I ran PBE calculations in GPAW for 13 crystals that contain cobalt, and the table below gives the volume per atom and density that came out of them. The mean atomic mass is listed only for reference, since it follows from the formula rather than from the calculations.

```
crystal	structure	mean atomic mass (u)	volume per atom (Å³)	density (g/cm³)
SrCaCo2O4	P4/mmm	39	12.563	5.115
Y2Al8Co	P4/mmm	41	18.073	3.780
Mn2Co3Ni3	P4mm	58	11.156	8.610
NbMnAlCo	F-43m	58	13.153	7.378
TiCoCu2	Pmmm	58	12.536	7.745
CoNi2PdSi2Ge2	Pm	61	13.592	7.394
ZnCo2Ge	Heusler	64	11.851	8.963
Ga3Co	P4_2/mnm	67	15.957	6.975
Fe6CoPt	P4/mmm	74	12.416	9.848
Ti2TaCo8W	P3m1	78	12.346	10.446
TaMnAlCo	F-43m	80	13.160	10.151
Co9RhIr2	P-62m	85	12.095	11.644
FeCoW4B4	C2/m	89	10.362	14.317
```

The largest volume per atom belongs to Y2Al8Co and the smallest volume per atom belongs to FeCoW4B4, with values of 18.073 Å³ and 10.362 Å³. The density tends to move opposite to the volume per atom, in the sense that crystals whose volume per atom is larger mostly have a lower density. CoNi2PdSi2Ge2 and SrCaCo2O4 go against the trend. With a volume per atom of 13.592 Å³, CoNi2PdSi2Ge2 lies above SrCaCo2O4 at 12.563 Å³, while its density is higher, at 7.394 g/cm³ against 5.115 g/cm³. Although the atoms of CoNi2PdSi2Ge2 take up more room than those of SrCaCo2O4, CoNi2PdSi2Ge2 is still denser. The reason is the mean atomic mass: 61 u for CoNi2PdSi2Ge2 against 39 u for SrCaCo2O4. Density is mean atomic mass over volume per atom, so the heavier atoms more than make up for the larger volume. The mean volume per atom is 14.795 Å³ for the 3 crystals that contain aluminium and 12.487 Å³ for all the others. With a volume per atom of 12.563 Å³, SrCaCo2O4 is almost level with Fe6CoPt at 12.416 Å³, but the density is 5.115 g/cm³ for SrCaCo2O4 and 9.848 g/cm³ for Fe6CoPt. Whether all of these crystals can be made is not something these calculations can tell, and some of them exist only on paper so far.